The entries in the table are the Poisson's ratio, formation energy, bulk modulus and Young's modulus of 9 crystals that contain niobium, computed with PBEsol in the unnamed plane-wave code.

| crystal | Poisson's ratio | formation energy (eV/atom) | bulk modulus (GPa) | Young's modulus (GPa) |
|---|---|---|---|---|
| NbSi3N4 (Pm-3m) | 0.34 | -0.0054 | 206 | 200.95 |
| NbAl6W (P4/mmm) | 0.24 | -0.2686 | 143 | 226.07 |
| TaNbVN3 (P-6) | 0.26 | -1.2388 | 304 | 439.80 |
| TaNb2 (I4/mmm) | 0.39 | -0.0070 | 191 | 131.08 |
| Ta3NbC4 (I4/mmm) | 0.22 | -0.6728 | 340 | 573.19 |
| Li2TaNbSe6 (R3) | 0.38 | -0.7671 | 49 | 36.26 |
| BaNbS3 (P6_3/mmc) | 0.37 | -1.5692 | 56 | 42.30 |
| Sr2TiNbO6 (P4/mmm) | 0.26 | -3.1097 | 186 | 263.38 |
| Nb3Al3C5 (P6_3/mmc) | 0.23 | -0.3238 | 233 | 378.12 |

The highest Poisson's ratio in the table belongs to TaNb2 (0.39), the lowest to Ta3NbC4 (0.22). If the crystals are compared in pairs, the one with the higher Young's modulus mostly has the lower Poisson's ratio. TaNbVN3 and NbAl6W show that the rule can fail. The Young's modulus is higher for TaNbVN3 (439.80 GPa) than for NbAl6W (226.07 GPa), whereas the Poisson's ratio is higher for TaNbVN3 (0.26) than for NbAl6W (0.24).